**Table of extinction coefficient at 193 nm and lattice parameter a for crystals of the CdI2 type**

Here 6 crystals of the CdI2 type are listed with extinction coefficient at 193 nm and lattice parameter a. These values were calculated in VASP with rev-vdW-DF2.

| crystal | extinction coefficient at 193 nm | a (Å) |
|---|---|---|
| SiO2 | 0.03 | 2.70 |
| Se2C | 2.31 | 3.10 |
| SiS2 | 2.80 | 3.29 |
| SiSe2 | 2.83 | 3.50 |
| ZrS2 | 2.16 | 3.65 |
| SiTe2 | 2.24 | 3.79 |

At 2.83, SiSe2 has the highest extinction coefficient at 193 nm in the table. At the other end stands SiO2, with 0.03. No clear link between the lattice parameter a and the extinction coefficient at 193 nm appears in these data. In the series SiO2 0.03, SiS2 2.80, SiSe2 2.83, SiTe2 2.24, one element moves down a group. The extinction coefficient at 193 nm follows no steady direction.